Calculated formation energy, effective electron mass and density for a set of crystals that contain tellurium

The formation energy, effective electron mass and density shown below for 17 crystals that contain tellurium were calculated with LDA, with every run done in VASP 6.6.1.

```
crystal,formation energy (eV/atom),electron mass (mₑ),density (g/cm³)
K2TeCl6 (Fm-3m),-1.434,0.428,2.97
KYTe2 (R-3m),-1.426,0.426,4.83
Rb2TeBr3Cl3 (Fmm2),-1.409,0.369,4.06
KTlTeCl6 (P4/nmm),-1.189,0.425,4.16
Mg5CdTe3S3 (P3m1),-1.036,0.184,3.66
Al4TeSe2S (R3m),-0.618,0.378,3.60
Al4TeSe2S (P3m1),-0.617,0.525,3.59
MgPbTeSe (P3m1),-0.587,0.384,5.48
ZnCd3TeSe2S (Cm),-0.528,0.062,5.68
Zn5Te4S (R3m),-0.445,0.116,5.69
ZnCd2Te2Se (Imm2),-0.413,0.059,5.95
Zn3Be2Te4Se (Imm2),-0.411,0.382,5.62
Zn3Cd2Te4Se (Imm2),-0.401,0.068,5.94
CdTe (zinc blende),-0.359,0.052,6.02
Be4CdTe5 (I-4m2),-0.322,0.372,5.51
Bi2TeSeS (R3m),-0.297,0.132,7.78
CdPbTeSe (P3m1),-0.268,0.315,6.40
```

The largest effective electron mass in the table, 0.525 mₑ, is found for Al4TeSe2S (P3m1). At the other end, CdTe has the smallest effective electron mass, 0.052 mₑ. Sorting the table by density shows the effective electron mass mostly decreasing as the density increases.

Zn3Be2Te4Se goes against the trend when set beside Mg5CdTe3S3. Its density is higher, 5.62 g/cm³ against 3.66 g/cm³, while its effective electron mass is larger, 0.382 mₑ against 0.184 mₑ. CdPbTeSe and ZnCd3TeSe2S also go against the tendency: CdPbTeSe has the higher density (6.40 g/cm³ against 5.68 g/cm³), yet its effective electron mass is larger than that of ZnCd3TeSe2S (0.315 mₑ against 0.062 mₑ). Compare Zn5Te4S (density 5.69 g/cm³, effective electron mass 0.116 mₑ) with Zn3Be2Te4Se (density 5.62 g/cm³, effective electron mass 0.382 mₑ). The density nearly agrees, while the effective electron mass does not. Volumes calculated with LDA are usually slightly smaller than measured, which makes the densities slightly too high.